## Calculated band gap, lattice parameter a, elastic constant C11 and elastic constant C12 for crystals of the ReO3 type

Below are band gap, lattice parameter a, elastic constant C11 and elastic constant C12 of 8 crystals of the ReO3 type. All values were calculated with r2SCAN using the unnamed plane-wave code.

```
crystal,band gap (eV),a (Å),C11 (GPa),C12 (GPa)
TcO3,0.0,3.73,596.02,55.52
OsO3,0.0,3.73,622.54,74.27
ReO3,0.0,3.75,688.12,54.69
MoO3,0.2,3.79,589.96,51.94
Cu3N,0.2,3.79,268.18,59.87
Na3P,0.6,5.49,41.80,0.74
WO3,0.9,3.80,668.39,50.23
Ag3P,1.4,4.77,129.74,11.11
```

Crystals with a larger lattice parameter a mostly have a larger band gap as well. Compare Na3P with WO3: lattice parameter a 5.49 Å and 3.80 Å, band gap 0.6 eV and 0.9 eV. Here the larger lattice parameter a comes with the smaller band gap. The lattice parameter a barely differs between OsO3 (3.73 Å) and WO3 (3.80 Å). The band gap does: 0.0 eV against 0.9 eV.